The table lists band gaps for 10 crystals that contain oxygen, calculated with r2SCANh in VASP. Relaxation of the structures had been done separately with PBE. Unlike the other columns, the mean atomic mass does not come from the calculations but from the formula.

| crystal | structure | mean atomic mass (u) | band gap (eV) |
|---|---|---|---|
| LiCoO2 | R-3m | 24.5 | 3.22 |
| ScTaPb2O6 | Pmm2 | 73.6 | 3.67 |
| Sc3BiO6 | R3 | 44.0 | 4.10 |
| ScBiO3 | R3c | 60.4 | 4.19 |
| GaBiO3 | R3c | 65.3 | 4.29 |
| BaZrAl2O6 | R32 | 37.9 | 4.34 |
| Na2TaNbO6 | R3 | 41.6 | 5.52 |
| Zr3HfO8 | P-4m2 | 48.3 | 5.54 |
| ScGaO3 | Pnma | 32.5 | 5.67 |
| LuScSiGeO7 | P1 | 39.3 | 6.04 |

LuScSiGeO7 has the largest band gap, at 6.04 eV. LiCoO2 has the smallest, at 3.22 eV. Within this set, mean atomic mass does not follow band gap in any clear way. Similar band gap does not imply similar mean atomic mass: GaBiO3 (4.29 eV, 65.3 u) and BaZrAl2O6 (4.34 eV, 37.9 u) are an example.